### Values of net spin moments per atom for crystals of three elements

Calculations with MS2 in VASP 6.6.1 yield the net spin moments per atom of the 10 crystals of three elements in the table. The calculations start from structures relaxed earlier with PBEsol. The mean atomic mass comes from the formula, not from the calculations.

```
crystal,net moment per atom (μB),mean atomic mass (u)
Fe2CoNi (Pmma),1.907,57.3
Fe2Co3Ni3 (P-4m2),1.563,58.1
BaMn4O8 (R-3m),0.769,37.3
Ti4TaN5 (P-6m2),0.286,44.2
TiV3O8 (C2/m),0.250,27.4
TiVO4 (Cmmm),0.167,27.1
MnCO3 (R-3c),0.000,23.0
LiCrS2 (C2/m),0.000,30.8
LiVS2 (C2/m),0.000,30.5
CdFe2O4 (I4_1/amd),0.000,41.2
```

The 3 crystals that contain iron have a mean net spin moment per atom of 1.157 μB, the others one of 0.210 μB. As a tendency, crystals whose mean atomic mass is higher also have a larger net spin moment per atom. The tendency does not hold for CdFe2O4 and TiV3O8: the mean atomic mass of CdFe2O4 is higher (41.2 u against 27.4 u), but its net spin moment per atom, 0.000 μB, is smaller than that of TiV3O8, 0.250 μB.